This table holds the density of states near the Fermi level and Fermi velocity of 13 crystals that contain copper, calculated with r2SCAN in VASP. The structures were relaxed beforehand with PBEsol, not with the method used here. The mean atomic mass column comes straight from the formula, not from the calculations.

```
crystal  structure  DOS within 0.2 eV of the Fermi level (states/eV per atom)  mean Fermi velocity (×10⁵ m/s)  mean atomic mass (u)
CuBiTe2       P3m1                                                        0.4                            4.09                 131.9
CuAu          Amm2                                                        0.2                           12.36                 130.3
CuPt          Amm2                                                        0.7                            5.03                 129.3
TaCu          R-3m                                                        0.7                            5.76                 122.2
CuRh2Sn    Heusler                                                        0.4                            5.53                  97.0
Ti2CuIr     P4/mmm                                                        0.8                            2.28                  87.9
GaCu2Ag      F-43m                                                        0.3                           12.73                  76.2
Cu3Ru        P-6m2                                                        0.7                            4.76                  72.9
AlCuAg        Imm2                                                        0.2                           11.71                  66.1
NiCu3        P-6m2                                                        0.5                            5.85                  62.3
AlNiCu        I4mm                                                        0.4                            6.92                  49.7
AlCu          R-3m                                                        0.3                            9.53                  45.3
Al2CoCu    Heusler                                                        0.5                            5.60                  44.1
```

As a rule in this table, a higher density of states near the Fermi level goes together with a lower Fermi velocity. I note TaCu against CuBiTe2 as an exception: the density of states near the Fermi level is 0.7 states/eV per atom vs. 0.4 states/eV per atom, so the density of states near the Fermi level of TaCu is higher, while its Fermi velocity, 5.76 ×10⁵ m/s, is higher than the 4.09 ×10⁵ m/s I get for CuBiTe2.